# Calculated minimum optical phonon frequency, maximum zone-centre phonon frequency without LO shift and mean nearest-neighbour distance of crystals that contain ruthenium

For 12 crystals that contain ruthenium, the minimum optical phonon frequency, maximum zone-centre phonon frequency without LO shift and mean nearest-neighbour distance were calculated with SevenNet-l3i5, using SevenNet. The results are collected in the following table.

<table>
<tr><th>crystal</th><th>min. optical phonon at Γ (cm⁻¹)</th><th>max. phonon at Γ, no LO shift (cm⁻¹)</th><th>mean nearest-neighbour distance (Å)</th></tr>
<tr><td>CdFe2Ru (Heusler)</td><td>59.3</td><td>172.3</td><td>2.6735</td></tr>
<tr><td>LaRu3SiGe (P6/mmm)</td><td>-28.1</td><td>448.4</td><td>2.5833</td></tr>
<tr><td>CoCuRu2 (Pmmm)</td><td>30.3</td><td>246.1</td><td>2.5829</td></tr>
<tr><td>SrRuS3 (cubic perovskite)</td><td>-191.1</td><td>257.9</td><td>2.5819</td></tr>
<tr><td>FeRu (P4/mmm)</td><td>105.7</td><td>303.1</td><td>2.5627</td></tr>
<tr><td>Ru4GeSn3 (R3)</td><td>80.0</td><td>245.2</td><td>2.5583</td></tr>
<tr><td>RuAs2 (Pnnm)</td><td>84.3</td><td>293.1</td><td>2.4733</td></tr>
<tr><td>PdRuSi2 (Pmc2_1)</td><td>76.6</td><td>389.0</td><td>2.4275</td></tr>
<tr><td>CoRu2Si6 (P-3m1)</td><td>101.4</td><td>419.9</td><td>2.3592</td></tr>
<tr><td>ScRuBi2O6 (P4/mmm)</td><td>-265.5</td><td>775.3</td><td>2.1585</td></tr>
<tr><td>RbRu2SbO6 (P4/mmm)</td><td>-183.2</td><td>645.6</td><td>2.1297</td></tr>
<tr><td>Ru3O4 (Fd-3m)</td><td>-153.8</td><td>456.9</td><td>2.0342</td></tr>
</table>

The maximum zone-centre phonon frequency without LO shift ranged from 172.3 cm⁻¹ for CdFe2Ru to 775.3 cm⁻¹ for ScRuBi2O6. Where the mean nearest-neighbour distance was larger, the maximum zone-centre phonon frequency without LO shift was mostly lower. This did not hold for LaRu3SiGe and Ru4GeSn3. The mean nearest-neighbour distance of LaRu3SiGe was larger (2.5833 Å against 2.5583 Å), while its maximum zone-centre phonon frequency without LO shift was higher (448.4 cm⁻¹ against 245.2 cm⁻¹).

Where the table gave a negative phonon frequency, the mode was imaginary in fact. Its presence meant that this form of the structure was not stable.